## Crystals with the fluorite structure that contain fluorine, density, mean nearest-neighbour distance and formation energy

This entry lists 8 crystals with the fluorite structure that contain fluorine together with their density, mean nearest-neighbour distance and formation energy, which I obtained from PET-MAD-S 1.6 calculations in UPET. The column with mean atomic mass is taken from the formula, not from any calculation.

| crystal | density (g/cm³) | mean nearest-neighbour distance (Å) | mean atomic mass (u) | formation energy (eV/atom) |
|---|---|---|---|---|
| BeF2 | 3.372 | 1.959 | 16 | -2.605 |
| MgF2 | 3.481 | 2.129 | 21 | -3.699 |
| CaF2 | 3.201 | 2.361 | 26 | -4.268 |
| SrF2 | 4.288 | 2.509 | 42 | -4.276 |
| CdF2 | 6.406 | 2.331 | 50 | -2.520 |
| BaF2 | 4.910 | 2.680 | 58 | -4.226 |
| HgF2 | 9.275 | 2.403 | 80 | -1.631 |
| PbF2 | 7.816 | 2.567 | 82 | -2.596 |

In this set the mean nearest-neighbour distance is smallest for BeF2 (1.959 Å) and largest for BaF2 (2.680 Å). On the whole, the mean nearest-neighbour distance is larger where the mean atomic mass is higher.

An exception I find is CdF2, whose mean atomic mass (50 u) is higher than that of CaF2 (26 u) while its mean nearest-neighbour distance (2.331 Å) is smaller than that of CaF2 (2.361 Å). I find the mean nearest-neighbour distance increasing at every step of the series BeF2 1.959 Å, MgF2 2.129 Å, CaF2 2.361 Å, SrF2 2.509 Å, BaF2 2.680 Å.